Band gap, effective hole mass and effective electron mass of crystals that contain tellurium

The table lists band gap, effective hole mass and effective electron mass for 14 crystals that contain tellurium. All values were calculated with PBEsol in GPAW. The geometries used here come from an earlier relaxation with r2SCAN.

| crystal | structure | band gap (eV) | hole mass (mₑ) | electron mass (mₑ) |
|---|---|---|---|---|
| Cd4TeSe2S | P-42m | 0.417 | 0.1 | 0.05 |
| MgZnHgTe3 | Cm | 0.701 | 0.2 | 0.07 |
| Zn7HgTe7Se | Pm | 0.459 | 0.2 | 0.07 |
| MgCd3Te2Se2 | P3m1 | 0.432 | 0.2 | 0.08 |
| MgZnAlCuTe4 | I-4 | 1.216 | 0.3 | 0.11 |
| Zn4TeSeS2 | Pm | 0.635 | 0.3 | 0.13 |
| Mg4BeCdTe6 | Cm | 1.964 | 0.4 | 0.15 |
| Mg3Te2Se | C222 | 1.068 | 0.5 | 0.15 |
| Mg3BeTe4 | P-43m | 2.232 | 0.4 | 0.16 |
| NaBiTe2 | Fdd2 | 0.823 | 0.3 | 0.20 |
| Mg4TeSe3 | P-43m | 1.979 | 0.4 | 0.21 |
| InTlTeS4 | I-4 | 0.956 | 1.8 | 0.36 |
| AlGaTe2 | I4/mcm | 0.336 | 0.4 | 0.40 |
| Hf2Sn2Te3Se4S | P1 | 0.455 | 0.7 | 0.60 |

At 0.60 mₑ, the effective electron mass of Hf2Sn2Te3Se4S is the largest in the table. The smallest is that of Cd4TeSe2S, at 0.05 mₑ. A larger effective hole mass mostly goes with a larger effective electron mass here.

Compare Mg4BeCdTe6 (effective hole mass 0.4 mₑ, effective electron mass 0.15 mₑ) with NaBiTe2 (effective hole mass 0.3 mₑ, effective electron mass 0.20 mₑ). Mg4BeCdTe6 has the larger effective hole mass, yet the smaller effective electron mass. Another exception is given by Mg3Te2Se and Mg4TeSe3. The effective hole mass of Mg3Te2Se is larger, at 0.5 mₑ against 0.4 mₑ, but its effective electron mass of 0.15 mₑ is smaller than that of Mg4TeSe3, which is 0.21 mₑ. Calculations like these leave open whether all of the crystals can be made. Some of them are only known on paper.